## Defect formation energy, maximum shift of a host atom, density of states near the Fermi level and outward shift of the neighbours in a set of point defects in crystals that contain antimony

The table below lists the defect formation energy, maximum shift of a host atom, density of states near the Fermi level and outward shift of the neighbours of 9 point defects in crystals that contain antimony, all calculated with PBE in VASP.

| crystal | crystal structure | defect | defect formation energy (eV) | max. shift of a host atom (Å) | DOS within 0.4 eV of the Fermi level (states/eV per atom) | mean outward shift of neighbours (Å) |
|---|---|---|---|---|---|---|
| Mn2CoCuSb2 | R3m | Mn vacancy (4-fold site), cell of 23 atoms | 0.299 | 0.104 | 0.44 | 0.0 |
| GeSb2Te4 | R-3m | Ge-on-Te antisite (next to 3 Sb and 3 Te), cell of 28 atoms | -0.017 | 0.415 | 0.43 | -0.2 |
| In2Ag4SnSb | Pmm2 | Ag-on-Sn antisite, cell of 32 atoms | -0.111 | 0.905 | 0.37 | -0.2 |
| In3Sb2P | P3m1 | Sb vacancy (site 1 of 2), cell of 23 atoms | 1.923 | 0.991 | 0.19 | -0.2 |
| AlBSbAs | R3m | Al-on-B antisite, cell of 28 atoms | -2.349 | 0.280 | 0.19 | 0.3 |
| Ga4Sb3P | P-43m | Sb vacancy, cell of 31 atoms | 2.442 | 0.839 | 0.17 | -0.3 |
| Ga4SbAs2P | P3m1 | As-on-Ga antisite (next to 3 As and 1 P), cell of 32 atoms | 1.842 | 0.131 | 0.13 | 0.1 |
| Ga2SbP | P3m1 | Sb-on-P antisite, cell of 36 atoms | 0.285 | 0.223 | 0.07 | 0.2 |
| Ga2SbAs | R3m | As-on-Sb antisite, cell of 28 atoms | -0.448 | 0.137 | 0.04 | -0.1 |

The highest density of states near the Fermi level belongs to the Mn vacancy in Mn2CoCuSb2 (0.44 states/eV per atom). The lowest density of states near the Fermi level belongs to the As-on-Sb antisite in Ga2SbAs (0.04 states/eV per atom). For these crystals, the outward shift of the neighbours and the density of states near the Fermi level seem to vary independently of each other. Averaged over the 4 crystals that contain gallium, the density of states near the Fermi level is 0.10 states/eV per atom. For the rest it is 0.32 states/eV per atom. The defect energies are for neutral defects, with atoms exchanged with the pure elements.